Values of density and formation energy for crystals of space group R3m that contain tungsten

We calculated density and formation energy for 20 crystals of space group R3m that contain tungsten. The method was PBEsol and the program was VASP. The results are collected in the table below. Keep in mind that the mean atomic mass is fixed by the formula. It is not an outcome of the calculations.

\begin{tabular}{lrrr}
\hline
crystal & density (g/cm³) & formation energy (eV/atom) & mean atomic mass (u) \\
\hline
Ti3VWC5 & 7.50 & -0.69 & 43.8 \\
TiWPC & 9.15 & -0.58 & 68.7 \\
ZrWSiC & 9.17 & -0.38 & 78.8 \\
ZrTiWC2 & 9.18 & -0.61 & 69.4 \\
Ti3Co8W & 9.49 & -0.25 & 66.6 \\
Zr3HfWC5 & 9.60 & -0.76 & 69.6 \\
HfNb3WC5 & 10.53 & -0.57 & 70.1 \\
TaNb3WC5 & 10.79 & -0.49 & 70.4 \\
Nb2Co9W & 10.96 & -0.20 & 75.0 \\
Ti3Ru7W3 & 12.13 & 0.02 & 107.9 \\
TaWSiC & 12.61 & -0.18 & 101.2 \\
Nb4W3 & 12.78 & 0.35 & 131.9 \\
Ta2Co9W & 13.08 & -0.23 & 89.7 \\
WMoC & 13.23 & -0.09 & 97.3 \\
YTaW3Mo & 14.03 & 0.10 & 152.9 \\
HfTa2WC4 & 14.53 & -0.59 & 96.5 \\
HfWCN & 14.80 & -0.82 & 97.1 \\
TaAlW5Mo & 16.13 & 0.02 & 152.9 \\
Ta4W3 & 17.54 & 0.33 & 182.2 \\
V2Ir9W & 20.06 & -0.46 & 168.0 \\
\hline
\end{tabular}

V2Ir9W has the highest density in the table, 20.06 g/cm³. At the other end, Ti3VWC5 has the lowest density, 7.50 g/cm³. Most crystals with a higher density also have a higher mean atomic mass. This is a tendency, not a strict rule. Not every pair fits. Compare HfTa2WC4 (density 14.53 g/cm³, mean atomic mass 96.5 u) with Ti3Ru7W3 (density 12.13 g/cm³, mean atomic mass 107.9 u). The density is higher for HfTa2WC4, and yet the mean atomic mass is lower. The atoms of Ti3Ru7W3 are heavier than those of HfTa2WC4, yet Ti3Ru7W3 is the less dense of the two. The reason is that they take up more room, 14.772 Å³ per atom against 11.033 Å³. Density is the mean atomic mass divided by the volume per atom, so the extra room more than makes up for the heavier atoms. Another exception is HfWCN compared with Nb4W3. HfWCN has the higher density, 14.80 g/cm³ against 12.78 g/cm³. Yet its mean atomic mass is lower, 97.1 u compared with 131.9 u. The heavier atoms of Nb4W3 would, on their own, raise its density. Its volume per atom, however, is 17.130 Å³, while that of HfWCN is 10.893 Å³. Density is mass divided by volume, so the larger volume makes Nb4W3 the less dense of the two. Of the crystals in the table, 5 contain titanium. These have a mean density of 9.49 g/cm³. The other crystals have a mean of 13.32 g/cm³.